### Computed band gap, elastic constant C11 and elastic constant C33 for a set of crystals of space group R-3m

What follows is a table of 8 crystals of space group R-3m together with their band gap, elastic constant C11 and elastic constant C33, each value calculated with PBEsol in VASP 6.6.1.

| crystal | band gap (eV) | C11 (GPa) | C33 (GPa) |
|---|---|---|---|
| Cs3RbI3Cl | 3.7 | 25 | 22.4 |
| KAsF6 | 5.0 | 30 | 37.6 |
| LuTlSe2 | 0.8 | 83 | 84.4 |
| MgPb3S4 | 0.2 | 98 | 99.5 |
| LiCoSe2 | 0.4 | 155 | 69.6 |
| Li2GaNi3 | 0.0 | 185 | 197.7 |
| CoPdO2 | 0.0 | 333 | 578.3 |
| Y2Sc3N5 | 0.0 | 375 | 390.2 |

Comparing the columns shows that a smaller band gap mostly accompanies a higher elastic constant C33, even if the pattern has exceptions. A counterexample appears with KAsF6 and Cs3RbI3Cl: with 37.6 GPa against 22.4 GPa, KAsF6 has the higher elastic constant C33, and still its band gap is larger, at 5.0 eV compared with 3.7 eV.